# A table of refractive indices at 589 nm with excitons for crystals that contain oxygen

We calculated the refractive indices at 589 nm with excitons for 8 crystals that contain oxygen and collected the results in the table below. The method was HSE06+BSE, and the program was VASP 6.6.1. Before these calculations, the crystal structures had been relaxed with r2SCAN. The mean atomic mass depended only on the formula, so it was not part of the calculated results.

```
crystal           refractive index at 589 nm, with excitons  mean atomic mass (u)
BaO (rock salt)                                        2.18                  76.7
Ba3Ta2O8 (R-3m)                                        1.97                  69.4
ZrHf3O8 (P1)                                           2.28                  62.9
Ba2YSbO6 (Fm-3m)                                       2.08                  58.1
YGaO3 (R3c)                                            2.13                  41.3
Ga2O3 (R3m)                                            2.06                  37.5
Ca3MgO4 (Cmmm)                                         1.92                  26.1
SiO2 (I-42d)                                           1.54                  20.0
```

Looking down the refractive index at 589 nm with excitons column, we found the largest value for ZrHf3O8 (2.28) and the smallest for SiO2 (1.54). As a rule, a higher mean atomic mass went along with a higher refractive index at 589 nm with excitons in this table. The rule was a tendency, and it had exceptions. The trend breaks for Ba3Ta2O8 and YGaO3. Although the mean atomic mass of Ba3Ta2O8 is higher (69.4 u, compared with 41.3 u for YGaO3), the refractive index at 589 nm with excitons of Ba3Ta2O8 is lower (1.97, compared with 2.13).